For 7 crystals that contain phosphorus, we calculated the volume per atom, minimum direct gap and density with PBEsol, using the unnamed plane-wave code, and gathered the results in the table. The mean atomic mass is not a calculated result. It follows directly from each crystal's formula.

```
crystal   structure  volume per atom (Å³)  minimum direct gap (eV)  mean atomic mass (u)  density (g/cm³)
In7AsP6          Cm                25.766                      0.4                  76.0            4.900
LaZnPO       P4/nmm                17.456                      0.5                  62.8            5.976
Ga5As2P3       Imm2                21.083                      1.1                  59.1            4.658
AlIn2P3        Imm2                23.570                      1.3                  58.3            4.104
Ga7BP8           Pm                18.811                      0.9                  46.7            4.120
AlGa3P4          Cm                20.201                      1.4                  45.0            3.700
NaMgP        P4/nmm                21.121                      1.6                  26.1            2.051
```

Crystals with a higher mean atomic mass tend to have a higher density as well, though not in every case. In7AsP6 and LaZnPO go against this trend. In7AsP6 has the higher mean atomic mass (76.0 u against 62.8 u), yet its density is lower, at 4.900 g/cm³ against 5.976 g/cm³. In7AsP6 is the less dense of the two even though its atoms are heavier. The reason is that they take up more room: 25.766 Å³ per atom against 17.456 Å³ for LaZnPO. Density is mean atomic mass divided by volume per atom, so the extra volume more than cancels the extra mass. Of all the crystals here, LaZnPO has the highest density (5.976 g/cm³) and NaMgP the lowest (2.051 g/cm³).